The table below lists the density and volume per atom of 12 crystals that contain titanium, as calculated with PBE in GPAW. The mean atomic mass is not a result of the calculations but follows directly from the chemical formula.

```
crystal              density (g/cm³)  mean atomic mass (u)  volume per atom (Å³)
TiTaNbC3 (Imm2)                9.080                  59.6                  10.9
SrCaTi2O6 (P4mm)               4.349                  31.9                  12.2
BaTi2PbO6 (R3m)                6.741                  53.6                  13.2
Ti2C (R-3m)                    4.507                  35.9                  13.2
TiCu2Mo (P-6m2)                7.848                  67.7                  14.3
TiTa2Si6 (C222)                7.336                  64.3                  14.5
TiRe (Cmmm)                   12.744                 117.0                  15.3
Ti2PBr (P-6m2)                 5.004                  51.7                  17.1
Ti5Nb (Pmmm)                   5.263                  55.4                  17.5
TiAs (NiAs type)               5.729                  61.4                  17.8
Ti2CdHg (Heusler)              9.015                 102.2                  18.8
TiSi2GeSn2C2 (P3m1)            4.821                  54.8                  18.9
```

The mean atomic mass and the density are seen to rise together in most cases, so that crystals with a higher mean atomic mass tend to show a higher density. If TiCu2Mo is compared with TiTaNbC3, the tendency is seen to be reversed. The mean atomic mass of TiCu2Mo (67.7 u) is higher than that of TiTaNbC3 (59.6 u), whereas its density (7.848 g/cm³) is lower than that of TiTaNbC3 (9.080 g/cm³). The lower density of TiCu2Mo compared with TiTaNbC3 is accounted for entirely by the room its atoms take up, with a volume per atom of 14.3 Å³ against 10.9 Å³. The heavier atoms of TiCu2Mo are outweighed by this difference in volume. The density ranges from 4.349 g/cm³ for SrCaTi2O6 to 12.744 g/cm³ for TiRe.

PBE usually gives volumes slightly larger than measured, and so densities slightly too low.